For 8 crystals of space group P4/mmm that contain germanium we calculated the density and mean nearest-neighbour distance with PBE, using VASP, and the results are collected in the table below.

```json
[
  {"crystal": "GeSnPb4", "density (g/cm³)": 8.45, "mean nearest-neighbour distance (Å)": 3.156},
  {"crystal": "SiGePb4", "density (g/cm³)": 8.36, "mean nearest-neighbour distance (Å)": 3.090},
  {"crystal": "ZnRu2Ge", "density (g/cm³)": 10.18, "mean nearest-neighbour distance (Å)": 2.600},
  {"crystal": "Ni6SiGe", "density (g/cm³)": 8.45, "mean nearest-neighbour distance (Å)": 2.479},
  {"crystal": "CoNiGe4", "density (g/cm³)": 7.30, "mean nearest-neighbour distance (Å)": 2.463},
  {"crystal": "LaMn2Ge2C", "density (g/cm³)": 7.57, "mean nearest-neighbour distance (Å)": 2.293},
  {"crystal": "ZrGe2SnO6", "density (g/cm³)": 5.46, "mean nearest-neighbour distance (Å)": 2.207},
  {"crystal": "Mn6GeSnC2", "density (g/cm³)": 7.99, "mean nearest-neighbour distance (Å)": 2.073}
]
```

As a rule, though not in every case, the crystals with a higher density are also those with a larger mean nearest-neighbour distance. A counterexample is Mn6GeSnC2, whose density (7.99 g/cm³) is higher than that of CoNiGe4 (7.30 g/cm³) but whose mean nearest-neighbour distance (2.073 Å) is smaller than the value for CoNiGe4 (2.463 Å). At one end of the range sits ZnRu2Ge, whose density is 10.18 g/cm³, and at the other end sits ZrGe2SnO6, with 5.46 g/cm³.

The densities here are likely slightly too low, since PBE usually gives volumes slightly larger than measured.